The table below lists the density of states near the Fermi level and work function of 11 films that contain nitrogen, calculated with optB88-vdW in CP2K 2026.2. All structures had first been relaxed with a separate method, r2SCAN.

| crystal | crystal structure | film | DOS within 0.2 eV of the Fermi level (states/eV per atom) | work function (eV) |
|---|---|---|---|---|
| Zr2CN(11-20) | R-3m | 8.2 Å | 0.27 | 3.38 |
| HfTiCN(110) | P4/mmm | 4.4 Å | 0.35 | 3.09 |
| Zr2NbCN2(010) | Imm2 | 9.1 Å | 0.35 | 3.08 |
| ZrHfTiN3(11-20) | P3m1 | 9.4 Å | 0.40 | 3.30 |
| ZrHfN2(11-20) | P-6m2 | 7.9 Å | 0.49 | 4.01 |
| ZrHf4N5(010) | Immm | 4.5 Å | 0.50 | 3.08 |
| ZrTiN2(010) | C2/m | 7.8 Å | 0.56 | 3.41 |
| NbN(11-20) | WC type | 8.8 Å | 0.57 | 4.42 |
| Ti3MoN2(010) | Imm2 | 8.3 Å | 0.89 | 3.66 |
| TiMoN(110) | I4_1md | 7.4 Å | 0.89 | 3.74 |
| TaN(11-20) | WC type | 4.4 Å | 1.11 | 4.48 |

Start with the extremes: the density of states near the Fermi level is highest for TaN(11-20), at 1.11 states/eV per atom, and lowest for Zr2CN(11-20), at 0.27 states/eV per atom. As a rule, the higher the density of states near the Fermi level, the larger the work function, though not without exceptions. Zr2CN(11-20) and ZrHf4N5(010) break the rule: ZrHf4N5(010) has a higher density of states near the Fermi level (0.50 states/eV per atom against 0.27 states/eV per atom) and still a smaller work function (3.08 eV against 3.38 eV).